Computed energy above the bulk and maximum atomic spin moment of selected single layers

This table gives calculated values of the energy above the bulk and maximum atomic spin moment for 13 single layers. All calculations were carried out with rVV10 in the unnamed code.

| crystal | energy above the bulk (J/m²) | max. spin moment of an atom (μB) |
|---|---|---|
| FeClO | 0.301 | 3.1 |
| MnFeH4O4 | 0.600 | 4.2 |
| CrSBr | 0.313 | 2.7 |
| VNi3Te8 | 0.596 | 1.4 |
| MnFeCl4 | 0.259 | 4.3 |
| CrCl3 | 0.258 | 2.6 |
| VSnS4 | 0.406 | 0.8 |
| CoMoTeO6 | 0.574 | 2.6 |
| TiVP2Te6 | 0.399 | 2.1 |
| TiFeI6 | 0.320 | 3.4 |
| NiBr2 | 0.294 | 1.4 |
| CoPd5I2 | 0.528 | 2.3 |
| NiPS4 | 0.382 | 0.6 |

Knowing the maximum atomic spin moment of a crystal in this table tells us little about its energy above the bulk.